**Results for crystals of space group C222: density, mean nearest-neighbour distance and formation energy**

Using Quantum ESPRESSO with PBEsol, we calculated the density, mean nearest-neighbour distance and formation energy of 12 crystals of space group C222. The table summarizes the values. The mean atomic mass column follows from the chemical formula and does not depend on the calculations.

| crystal | mean atomic mass (u) | density (g/cm³) | mean nearest-neighbour distance (Å) | formation energy (eV/atom) |
|---|---|---|---|---|
| ScHfV2Al4Sb4 | 77 | 6.9 | 2.76 | −0.20 |
| In6AsP5 | 77 | 4.9 | 2.55 | −0.20 |
| Ga4Cu2AsPSe4 | 69 | 5.3 | 2.37 | −0.41 |
| Cs3Zr3Cu2AuN6 | 72 | 6.0 | 2.29 | −0.55 |
| Ti2MoSi4Ge2 | 50 | 5.9 | 2.54 | −0.56 |
| ZrTiNb2Si8 | 46 | 5.2 | 2.55 | −0.66 |
| Sc4Cu2AsPSe4 | 61 | 4.1 | 2.48 | −0.92 |
| Ti8CN3 | 36 | 4.8 | 2.04 | −1.28 |
| Y2Sc5GaN8 | 37 | 5.1 | 2.24 | −1.71 |
| Y2Sc5InN8 | 39 | 5.4 | 2.24 | −1.71 |
| Y2Sc5AlN8 | 34 | 4.8 | 2.22 | −1.82 |
| HfSi2O6 | 37 | 3.6 | 1.65 | −3.01 |

Taking the 3 crystals that contain yttrium as one group, their mean formation energy is −1.75 eV/atom. The remaining crystals have a mean of −0.87 eV/atom. The mean atomic mass and the formation energy mostly move in the same direction. A crystal with a higher mean atomic mass usually also has a higher formation energy. One exception: Y2Sc5GaN8 has a higher mean atomic mass than Ti8CN3 (37 u against 36 u), while the formation energy of Y2Sc5GaN8 is lower (−1.71 eV/atom against −1.28 eV/atom).